Young's modulus, volume per atom, elastic constant C11 and Poisson's ratio: values for crystals that contain lithium

The following entries cover 12 crystals that contain lithium. Their Young's modulus, volume per atom, elastic constant C11 and Poisson's ratio are calculated values, obtained with PBE in GPAW 26.7.0.

```
crystal,Young's modulus (GPa),volume per atom (Å³),C11 (GPa),Poisson's ratio
Li3SbTe4 (P-43m),8.31,39.879,12.63,0.26
Li2LaPb (Heusler),61.37,22.663,77.45,0.24
Li2TlPb (Heusler),31.10,21.904,38.87,0.33
LiScSn (half-Heusler),80.27,21.113,85.12,0.25
LiAgCl2 (P4/mmm),29.48,20.452,52.61,0.37
LiAlS2 (I-42d),58.12,20.252,67.72,0.29
LiMg2Ga (Heusler),52.16,18.713,51.35,0.28
LiIn2Rh (Heusler),96.87,17.370,112.02,0.32
Li2ZnAl (Heusler),54.71,15.136,43.75,0.27
LiMgPd2 (Heusler),90.42,14.902,110.70,0.32
LiGa2Ru (Heusler),117.89,13.976,138.61,0.33
LiRu2W (Heusler),233.85,13.769,338.59,0.33
```

At one end of the range stands Li3SbTe4, with a volume per atom of 39.879 Å³. At the other stands LiRu2W, with 13.769 Å³. There is a general tendency for the volume per atom to be smaller in crystals with a higher Young's modulus. Compared with LiAgCl2, Li2LaPb has the higher Young's modulus (61.37 GPa against 29.48 GPa) and yet the larger volume per atom (22.663 Å³ against 20.452 Å³).